Consider 11 crystals that contain fluorine. For each of them, effective electron mass, volume per atom, density and band gap were calculated with r2SCAN, using the unnamed code, and the results are collected in the table.

| crystal | structure | electron mass (mₑ) | volume per atom (Å³) | density (g/cm³) | band gap (eV) |
|---|---|---|---|---|---|
| Sn2Pb2N3F3 | Pmmm | 0.2 | 14.6 | 8.51 | 0.36 |
| AuBiF4 | Cmmm | 0.7 | 19.2 | 6.96 | 0.80 |
| La4N3F3 | P2/m | 0.7 | 17.7 | 6.13 | 1.29 |
| Sr2NF | Fd-3m | 0.4 | 18.8 | 4.59 | 1.75 |
| K3MoF6 | Fm-3m | 0.6 | 18.2 | 2.98 | 2.29 |
| NiF2 | rutile | 2.2 | 11.0 | 4.85 | 3.03 |
| CsLiCdF4 | P4/mmm | 0.6 | 19.7 | 3.96 | 3.77 |
| CsSb4F13 | I-4 | 1.9 | 17.4 | 4.59 | 5.22 |
| CsKF2 | P4/mmm | 0.5 | 23.7 | 3.68 | 5.74 |
| Ca3ZnF8 | Pm-3m | 0.6 | 12.6 | 3.71 | 5.88 |
| Y2ScInF12 | I-42m | 0.9 | 18.9 | 3.11 | 6.42 |

If the rows are compared pairwise, the one with the higher density usually has the smaller band gap. Compare CsSb4F13 with K3MoF6. With 4.59 g/cm³ against 2.98 g/cm³, CsSb4F13 has the higher density, and still its band gap is larger: 5.22 eV against 2.29 eV.